In this example, 8 crystals that contain tantalum are compared. Their elastic constant C44 and elastic constant C12 were calculated with MACE-MPA-0, using MACE.

```
crystal                C44 (GPa)  C12 (GPa)
TaWC2 (P4/mmm)            120.28      352.1
ZrTaPC (P4/mmm)            67.26      182.8
TaNb2W2 (I4/mmm)           39.00      167.2
TaFeSb (half-Heusler)      54.42      163.3
TiTaCo2 (P4/mmm)           48.02      140.4
TaAlO4 (I-4m2)             66.50      122.3
CaLaTa2O6 (Fm-3m)          19.40      119.4
TaNbAsP (P3m1)            141.98      109.5
```

The elastic constant C12 does not follow the elastic constant C44 in any clear way for the crystals listed here. Of all crystals in the table, TaWC2 has the highest elastic constant C12, 352.1 GPa, while TaNbAsP has the lowest elastic constant C12, 109.5 GPa.

Some of the crystals considered here exist only on paper, and calculations of this kind cannot show whether all of them can be made.